Calculated effective hole mass, density, maximum zone-centre phonon frequency without LO shift and minimum optical phonon frequency of crystals of two elements

Calculations with LDA in CP2K supplied the effective hole mass, density, maximum zone-centre phonon frequency without LO shift and minimum optical phonon frequency of the 10 crystals of two elements shown in the table.

| crystal | structure | hole mass (mₑ) | density (g/cm³) | max. phonon at Γ, no LO shift (cm⁻¹) | min. optical phonon at Γ (cm⁻¹) |
|---|---|---|---|---|---|
| BN | Fmm2 | 0.9 | 2.332 | 1394.8 | 755 |
| B6P | R-3m | 0.8 | 2.686 | 1069.2 | 332 |
| SnO2 | rutile | 1.4 | 7.116 | 749.0 | 95 |
| GaN | wurtzite | 0.4 | 6.195 | 697.8 | 138 |
| Si2Ge | P-3m1 | 0.2 | 3.519 | 500.9 | 75 |
| AlSe | P-6m2 | 0.4 | 3.663 | 462.6 | 20 |
| GaSe | P-6m2 | 0.2 | 5.212 | 313.4 | 13 |
| Sb2Se3 | Pnma | 0.4 | 6.104 | 215.3 | 15 |
| CdSe | wurtzite | 0.1 | 5.767 | 192.1 | 33 |
| InCl | Cmcm | 0.3 | 4.768 | 142.3 | 27 |

The effective hole mass is largest for SnO2, with 1.4 mₑ, and smallest for CdSe, with 0.1 mₑ. In most pairs of crystals, the one whose maximum zone-centre phonon frequency without LO shift is higher also has the larger effective hole mass.

Si2Ge has a higher maximum zone-centre phonon frequency without LO shift than Sb2Se3 (500.9 cm⁻¹ against 215.3 cm⁻¹), yet its effective hole mass is smaller, at 0.2 mₑ against 0.4 mₑ. Of the entries, 4 contain selenium. Their effective hole mass averages 0.3 mₑ, against 0.7 mₑ for the others.

LDA usually gives volumes slightly smaller than measured, and therefore densities slightly too high.